Crystals that contain carbon and their calculated formation energy, minimum optical phonon frequency and volume per atom

For 20 crystals that contain carbon, I calculated the formation energy, minimum optical phonon frequency and volume per atom with r2SCAN, using VASP. The values are collected below.

| crystal | structure | formation energy (eV/atom) | min. optical phonon at Γ (cm⁻¹) | volume per atom (Å³) |
|---|---|---|---|---|
| ScIn3C3 | P-6m2 | 0.86 | 56 | 17.92 |
| Ge3C | P3m1 | 0.57 | 74 | 17.22 |
| ScGa3C3 | P-6m2 | 0.55 | 64 | 13.99 |
| CuCSN | P6_3mc | 0.08 | 29 | 16.94 |
| HfSiC2 | P-4m2 | −0.14 | 227 | 13.05 |
| Ta3AlC | Pm-3m | −0.15 | 125 | 15.59 |
| Cs2PtC2 | P-3m1 | −0.23 | 27 | 29.36 |
| TiSi3C4 | Amm2 | −0.25 | 199 | 11.03 |
| SiC | wurtzite | −0.36 | 272 | 10.33 |
| Nb2SnC | P6_3/mmc | −0.52 | 76 | 15.89 |
| TiTaC | P3m1 | −0.72 | 157 | 13.43 |
| HfTaC | P3m1 | −0.73 | 110 | 14.89 |
| Lu3InC | Pm-3m | −0.73 | 93 | 21.66 |
| Sc2BC2 | I4/mmm | −0.76 | 212 | 11.91 |
| TiTaNb2C4 | P2/m | −0.83 | 118 | 10.97 |
| ZrTaC2 | P4/mmm | −0.90 | 190 | 12.00 |
| Sc3C2Br | P-3m1 | −1.14 | 82 | 15.88 |
| Sc3C2Cl | P-3m1 | −1.24 | 112 | 15.10 |
| Al2CO | I-42d | −1.47 | 281 | 11.14 |
| Si2CO6 | C2 | −2.33 | 136 | 10.28 |

The highest minimum optical phonon frequency in the table belongs to Al2CO (281 cm⁻¹), and the lowest to Cs2PtC2 (27 cm⁻¹). On the whole, the minimum optical phonon frequency runs against the volume per atom: where the volume per atom is larger, the minimum optical phonon frequency is usually lower. An exception is HfSiC2: its volume per atom (13.05 Å³) is larger than that of TiTaNb2C4 (10.97 Å³), yet its minimum optical phonon frequency (227 cm⁻¹) is higher than that of TiTaNb2C4 (118 cm⁻¹). TiTaNb2C4 and Al2CO have nearly the same volume per atom (10.97 Å³ and 11.14 Å³), but clearly different minimum optical phonon frequencies (118 cm⁻¹ and 281 cm⁻¹). For the 4 crystals that contain silicon, the minimum optical phonon frequency averages 208 cm⁻¹. The remaining crystals average 113 cm⁻¹.